**Sheets that contain selenium: electron affinity, band gap and ionisation energy**

This table contains 13 sheets that contain selenium together with their electron affinity, band gap and ionisation energy, each calculated with LDA as implemented in GPAW. Prior to these calculations, the crystal structures were relaxed with PBE+D3(BJ).

<table>
<tr><th>crystal</th><th>form</th><th>electron affinity (eV)</th><th>band gap (eV)</th><th>ionisation energy (eV)</th></tr>
<tr><td>ZnSe</td><td>4 layers</td><td>4.3</td><td>1.528</td><td>5.87</td></tr>
<tr><td>BiSbSe2I2</td><td>single layer</td><td>4.5</td><td>1.442</td><td>5.94</td></tr>
<tr><td>GaSe</td><td>turned 180°, Se over Ga</td><td>4.1</td><td>1.357</td><td>5.48</td></tr>
<tr><td>InSe</td><td>4 layers</td><td>4.5</td><td>1.105</td><td>5.65</td></tr>
<tr><td>In3Se2S</td><td>2 layers</td><td>4.8</td><td>1.017</td><td>5.80</td></tr>
<tr><td>GaInSeS</td><td>turned 180°, Se over a hollow</td><td>4.9</td><td>0.923</td><td>5.84</td></tr>
<tr><td>MoSe2</td><td>5 layers</td><td>4.4</td><td>0.759</td><td>5.18</td></tr>
<tr><td>ZrHf3Se4S4</td><td>single layer</td><td>5.4</td><td>0.498</td><td>5.91</td></tr>
<tr><td>ZrHf2Se4S2</td><td>single layer</td><td>5.4</td><td>0.417</td><td>5.80</td></tr>
<tr><td>TiPtSnSe6</td><td>3 layers</td><td>5.2</td><td>0.410</td><td>5.61</td></tr>
<tr><td>Zr2Hf2Se3S5</td><td>2 layers</td><td>5.7</td><td>0.370</td><td>6.02</td></tr>
<tr><td>InSbTe2Se</td><td>2 layers</td><td>5.0</td><td>0.259</td><td>5.26</td></tr>
<tr><td>Zr2Se3S</td><td>2 layers</td><td>5.6</td><td>0.164</td><td>5.81</td></tr>
</table>

With some exceptions, the crystals with a larger band gap are those with a smaller electron affinity. One deviation concerns ZrHf3Se4S4 and InSbTe2Se: with 0.498 eV against 0.259 eV, ZrHf3Se4S4 has the larger band gap, yet its electron affinity, 5.4 eV, is larger than the 5.0 eV of InSbTe2Se.